Computed defect formation energy, outward shift of the neighbours and maximum shift of a host atom for point defects in crystals that contain oxygen

For 16 point defects in crystals that contain oxygen, the defect formation energy, outward shift of the neighbours and maximum shift of a host atom were calculated with r2SCAN in VASP 6.6.1 and are given in the table.

| crystal | crystal structure | defect | defect formation energy (eV) | mean outward shift of neighbours (Å) | max. shift of a host atom (Å) |
|---|---|---|---|---|---|
| Al3InO6 | R3 | O vacancy (4-fold site), cell of 39 atoms | 5.23 | -0.1 | 0.51 |
| GeO2 | I-42d | O vacancy, cell of 23 atoms | 0.52 | -0.3 | 0.45 |
| TaNb3O8 | Cmmm | O vacancy (site 1 of 3), cell of 23 atoms | 5.92 | -0.3 | 0.40 |
| CrGaO3 | R3c | O vacancy, cell of 39 atoms | 5.31 | -0.1 | 0.36 |
| TiGeO4 | P-42_1m | O vacancy (next to 2 Ge and 1 Ti), cell of 23 atoms | 4.82 | 0.0 | 0.34 |
| Ba2ZrSnO6 | P4/mmm | O vacancy (next to 1 Sn and 1 Zr), cell of 29 atoms | 4.82 | 0.0 | 0.30 |
| Mg3Zn5O8 | Pm | O vacancy (site 3 of 8), cell of 31 atoms | 5.90 | -0.1 | 0.30 |
| Al2SiO5 | Pnma | O vacancy (next to 3 Al), cell of 31 atoms | 7.22 | -0.1 | 0.26 |
| Cd4SiGeO8 | P2/m | O vacancy (next to 1 Si), cell of 27 atoms | 4.31 | 0.2 | 0.23 |
| Si2GeSnO8 | Pm | O vacancy (site 7 of 8), cell of 47 atoms | 3.67 | 0.0 | 0.20 |
| LuY2ScO6 | R3 | Sc-on-Y antisite (site 1 of 2), cell of 30 atoms | 0.35 | -0.1 | 0.15 |
| HfTi3O8 | C222 | O vacancy (site 1 of 3), cell of 35 atoms | 5.99 | 0.0 | 0.13 |
| Ba2ZrTiO6 | Fm-3m | Zr vacancy, cell of 39 atoms | 16.56 | 0.1 | 0.12 |
| Na2Sb4O11 | R-3c | Na vacancy, cell of 33 atoms | 5.76 | 0.1 | 0.07 |
| MgO | rock salt | O vacancy, cell of 53 atoms | 1.46 | 0.0 | 0.01 |
| K2TaNbO6 | Fm-3m | Ta-on-Nb antisite, cell of 40 atoms | -0.68 | 0.0 | 0.00 |

Among these crystals, the maximum shift of a host atom is largest for the O vacancy in Al3InO6 (0.51 Å) and smallest for the Ta-on-Nb antisite in K2TaNbO6 (0.00 Å). As a tendency, the outward shift of the neighbours and the maximum shift of a host atom move in opposite directions. The O vacancy in TiGeO4 has a larger outward shift of the neighbours than the Sc-on-Y antisite in LuY2ScO6, 0.0 Å against -0.1 Å. Its maximum shift of a host atom is nevertheless larger, 0.34 Å against 0.15 Å. The tendency likewise fails for the O vacancy in Cd4SiGeO8 and the O vacancy in MgO. With 0.2 Å, the O vacancy in Cd4SiGeO8 exceeds the O vacancy in MgO (0.0 Å) in outward shift of the neighbours, yet the maximum shift of a host atom of the O vacancy in Cd4SiGeO8 (0.23 Å) is larger than that of the O vacancy in MgO (0.01 Å).